Tin-doped crystals: distance to the site's neighbours, change in volume per atom, substitution energy and maximum gap near the Fermi level

The distance to the site's neighbours, change in volume per atom, substitution energy and maximum gap near the Fermi level of 10 tin-doped crystals were obtained from r2SCAN calculations run in the unnamed code, and the results are tabulated here.

| crystal | crystal structure | defect | mean distance to neighbours (Å) | change in volume (%) | substitution energy (eV) | max. gap near the Fermi level (eV) |
|---|---|---|---|---|---|---|
| RuP3 | P-1 | Sn-doped, cell of 48 atoms | 2.4501 | 1.7 | 2.68 | 0.96 |
| Ag2GeS3 | Cmc2_1 | Sn-doped, cell of 36 atoms | 2.4224 | 1.5 | −0.06 | 0.86 |
| Y3InN4 | I4/mmm | Sn-doped, cell of 32 atoms | 2.4135 | 0.5 | 0.95 | 0.62 |
| ScAlN2 | P-3m1 | Sn-doped, cell of 48 atoms | 2.1890 | 0.2 | 5.62 | 0.84 |
| Mg2TaN3 | C2/m | Sn-doped, cell of 36 atoms | 2.1831 | 0.9 | 5.97 | 1.89 |
| InCuO2 | R-3m | Sn-doped, cell of 28 atoms | 2.1083 | 0.8 | 1.06 | 0.41 |
| MgZn3Cd2O6 | Cm | Sn-doped, cell of 36 atoms | 2.1025 | 0.1 | 0.16 | 0.61 |
| Sc2O3 | C2/m | Sn-doped, cell of 30 atoms | 2.0871 | 1.0 | 7.24 | 3.90 |
| La2Ti2O7 | Fd-3m | Sn-doped, cell of 44 atoms | 2.0731 | 1.1 | 4.30 | 3.41 |
| LiAlO2 | P4_12_12 | Sn-doped, cell of 32 atoms | 2.0593 | 4.4 | 6.54 | 3.22 |

In most cases, a larger maximum gap near the Fermi level went with a higher substitution energy. One counterexample was Sn-doped Ag2GeS3, whose maximum gap near the Fermi level of 0.86 eV was larger than that of Sn-doped InCuO2, at 0.41 eV. Its substitution energy, −0.06 eV, was nevertheless lower than the 1.06 eV found for Sn-doped InCuO2. A further exception was found for Sn-doped RuP3 and Sn-doped ScAlN2: Sn-doped RuP3 had the larger maximum gap near the Fermi level (0.96 eV against 0.84 eV), yet its substitution energy was lower than that of Sn-doped ScAlN2 (2.68 eV against 5.62 eV). No crystal in the table had a substitution energy above that of Sn-doped Sc2O3, which was 7.24 eV, or below that of Sn-doped Ag2GeS3, which was −0.06 eV.

Only neutral defects were considered, and their energies assumed exchange of atoms with the pure elements.